Crystals of space group P3m1: density, lattice parameter a and c-axis lattice thermal conductivity at 300 K

For 10 crystals of space group P3m1, the table gives density, lattice parameter a and c-axis lattice thermal conductivity at 300 K. The values come from PET-OMat-S+D3(BJ) calculations run in UPET 0.3.1. Unlike the other columns, the mean atomic mass needs no calculation beyond the formula.

| crystal | mean atomic mass (u) | density (g/cm³) | a (Å) | c-axis lattice thermal conductivity at 300 K (W/(m K)) |
|---|---|---|---|---|
| Ga4In2Sb3As3 | 91.55 | 5.48 | 4.28 | 9.0 |
| GaAlAs2 | 61.64 | 4.48 | 4.00 | 30.2 |
| Zn2CdSe3 | 80.01 | 5.40 | 4.10 | 3.7 |
| Zn2BeTeSe2 | 70.89 | 5.27 | 3.99 | 14.5 |
| Al5GaP6 | 32.54 | 2.67 | 3.85 | 30.6 |
| GaInBP3 | 48.05 | 4.25 | 3.72 | 7.6 |
| Zn2CdO3 | 48.53 | 5.97 | 3.34 | 5.0 |
| Ga5InN6 | 45.62 | 6.22 | 3.25 | 52.9 |
| ScCuS2 | 43.16 | 4.08 | 3.70 | 3.9 |
| Al2InAs3 | 65.59 | 4.43 | 4.11 | 12.3 |

Of all entries, Ga4In2Sb3As3 has the largest lattice parameter a (4.28 Å) and Ga5InN6 the smallest (3.25 Å). On the whole, lattice parameter a follows mean atomic mass: where the mean atomic mass is higher, the lattice parameter a tends to be larger.

Compare Zn2CdO3 with Al5GaP6. Zn2CdO3 has the higher mean atomic mass, 48.53 u against 32.54 u, and still its lattice parameter a of 3.34 Å is smaller than the 3.85 Å of Al5GaP6. Averaged over the 3 crystals that contain arsenic, the lattice parameter a is 4.13 Å. The remaining crystals average 3.71 Å.